### Computed band gap, volume per atom and c-axis phonon-limited hole mobility at 300 K, crystals of two elements

The table lists the band gap, volume per atom and c-axis phonon-limited hole mobility at 300 K of 8 crystals of two elements, calculated with r2SCAN+rVV10 in VASP. The mobility also draws on other calculations: HSE06 bands from VASP, and GGA electron–phonon couplings from Quantum ESPRESSO.

| crystal | band gap (eV) | volume per atom (Å³) | c-axis phonon-limited hole mobility at 300 K (cm²/(V s)) |
|---|---|---|---|
| GeSe (P3m1) | 0.205 | 26.3 | 290 |
| WTe2 (P6_3/mmc) | 0.989 | 25.7 | 183 |
| GeS (P3m1) | 0.670 | 23.6 | 100 |
| HfS2 (CdI2 type) | 1.347 | 22.2 | 47 |
| WSe2 (P6_3/mmc) | 1.125 | 20.7 | 289 |
| SiS2 (CdI2 type) | 1.703 | 18.3 | 5 |
| BN (P-6m2) | 4.889 | 8.8 | 9 |
| BN (R3m) | 4.613 | 8.7 | 27 |

The c-axis phonon-limited hole mobility at 300 K ranges from 5 cm²/(V s) for SiS2 to 290 cm²/(V s) for GeSe. As a tendency, the band gap is smaller where the c-axis phonon-limited hole mobility at 300 K is higher. The tendency does not hold for WSe2 against GeS. With a c-axis phonon-limited hole mobility at 300 K of 289 cm²/(V s) against 100 cm²/(V s), WSe2 still has a band gap of 1.125 eV, which is larger than the 0.670 eV of GeS. Averaged over the 3 crystals that contain sulfur, the c-axis phonon-limited hole mobility at 300 K is 51 cm²/(V s), against 160 cm²/(V s) for the others.